## Results for point defects in crystals that contain molybdenum: density of states near the Fermi level and defect formation energy

The following table contains calculated density of states near the Fermi level and defect formation energy for 10 point defects in crystals that contain molybdenum. The calculations were done with PBEsol in GPAW 26.7.0.

```
crystal  crystal structure                                                                      defect  DOS within 0.4 eV of the Fermi level (states/eV per atom)  defect formation energy (eV)
Ti2AlMo            Heusler                                         Al-on-Mo antisite, cell of 32 atoms                                                       0.63                        −0.833
HfMo2          cubic Laves                                            C interstitial, cell of 25 atoms                                                       0.62                         1.359
TiAl4Mo               Amm2         Ti vacancy, −1% biaxial strain in the (010) plane, cell of 35 atoms                                                       0.61                         1.841
TaWMoP3               Amm2                                          W-on-Mo antisite, cell of 30 atoms                                                       0.41                         0.482
MoP                WC type  O interstitial, +1.2% biaxial strain in the (0001) plane, cell of 37 atoms                                                       0.41                         0.026
MoAsP                   Cm                                           Mo interstitial, cell of 37 atoms                                                       0.38                         3.063
W2MoSi6               Fmmm                   Si vacancy (next to 3 Mo, 5 Si and 2 W), cell of 26 atoms                                                       0.34                         3.027
Be2Mo             P6_3/mmc                                                Mo vacancy, cell of 35 atoms                                                       0.32                         3.110
WMoSi4                Cmme                   Si vacancy (next to 1 Mo, 5 Si and 4 W), cell of 35 atoms                                                       0.31                         3.124
NbMoGe4             Pmc2_1                                           Nb interstitial, cell of 25 atoms                                                       0.28                         3.597
```

The Nb interstitial in NbMoGe4 has the highest defect formation energy in the table, at 3.597 eV, while the lowest defect formation energy, −0.833 eV, belongs to the Al-on-Mo antisite in Ti2AlMo. There is a general tendency for the density of states near the Fermi level to be lower when the defect formation energy is higher. This does not hold for the C interstitial in HfMo2 and the O interstitial in MoP. Although the defect formation energy of the C interstitial in HfMo2 is higher (1.359 eV compared with 0.026 eV), its density of states near the Fermi level of 0.62 states/eV per atom is higher than the 0.41 states/eV per atom of the O interstitial in MoP. Each defect is neutral. Atoms added or removed are exchanged with the pure elements, and the energies are given on that basis.